The table below lists the ionisation energy, surface energy and band gap of 19 films that contain sulfur, all calculated with PBEsol in GPAW 26.7.0.

```
crystal	crystal structure	film	ionisation energy (eV)	surface energy (J/m²)	band gap (eV)
HgSO4(100)	Pmn2_1	13.1 Å	7.57	0.321	1.643
MgZnS2(11-20)	R3m	3.9 Å	6.42	0.474	3.147
ZnSiS3(010)	Cc	11.1 Å	6.02	0.512	1.724
Cd5SeS4(100)	Imm2	8.3 Å	5.94	0.403	1.577
LiCuS2(100)	Pnnm	8.8 Å	5.79	0.336	0.631
Cd3TeSeS(010)	Cm	4.3 Å	5.68	0.275	2.002
ZnCdSeS(11-20)	R3m	12.0 Å	5.67	0.278	1.427
AlGaS3(010)	C2/m	3.6 Å	5.66	0.367	1.473
Cd4Te2SeS(010)	Cm	4.4 Å	5.61	0.240	1.984
InTlS2(11-20)	R-3m	7.7 Å	5.51	0.359	0.929
Mg3HgTe3S(11-20)	P3m1	8.9 Å	5.50	0.256	1.737
MnSbS2Br(010)	C2/m	3.8 Å	5.34	0.252	1.025
Sb2AsS2(110)	C2/m	14.7 Å	5.09	0.574	0.232
Ge2TeS(11-20)	R3m	4.0 Å	4.89	0.249	0.883
Na2Zn2S3(010)	P2_1/c	7.1 Å	4.84	0.386	2.398
In2CS(11-20)	R3m	5.7 Å	4.81	0.948	0.434
Li2S(111)	antifluorite	16.4 Å	4.58	0.381	3.410
Sn2PbSe2S(10-10)	P-3m1	14.5 Å	4.51	0.407	0.227
YCuSO(11-20)	R3m	7.6 Å	4.12	0.982	1.666
```

The highest ionisation energy belongs to HgSO4(100), at 7.57 eV. At the other end sits YCuSO(11-20), whose ionisation energy of 4.12 eV is the lowest in the table. In this set of crystals, the ionisation energy does not tell us much about the band gap. The two show no clear connection.